**Survey of crystals that contain phosphorus with respect to net spin moment per atom, volume per atom and formation energy**

Listed below are 13 crystals that contain phosphorus together with their net spin moment per atom, volume per atom and formation energy. Each value is the result of a PBE calculation performed in VASP.

| crystal | structure | net moment per atom (μB) | volume per atom (Å³) | formation energy (eV/atom) |
|---|---|---|---|---|
| CrNiMo4P6 | C2/m | 0.0 | 14.07 | −0.53 |
| HfMn2Ni20P6 | Fm-3m | 0.0 | 11.73 | −0.45 |
| FeCoP | Pnma | 0.7 | 10.86 | −0.56 |
| Ca2ZnNi7P3 | I-4m2 | 0.0 | 13.95 | −0.64 |
| Co2Cu7P3 | P-3c1 | 0.0 | 12.54 | −0.03 |
| CaFeP | P-6m2 | 0.6 | 18.40 | −0.61 |
| MnCo4PC2 | I4/mcm | 0.7 | 9.29 | 0.13 |
| LiFe6P4 | P-6m2 | 0.5 | 11.34 | −0.55 |
| Cs2Zn3CrP4 | C222 | 0.0 | 24.47 | −0.38 |
| FeNiP4 | P4/mmm | 0.0 | 13.45 | −0.17 |
| YNiP | P6_3/mmc | 0.0 | 16.93 | −1.25 |
| YFe4P2 | P4_2/mnm | 0.5 | 12.70 | −0.70 |
| VFeP | Pnma | 0.0 | 11.44 | −0.83 |

In this table, the volume per atom shows no clear dependence on the formation energy. The 3 crystals that contain cobalt have a mean formation energy of −0.15 eV/atom, compared with −0.61 eV/atom for the remaining ones.

These results do not demonstrate that all of the crystals can be made, and some exist only as hypothetical structures.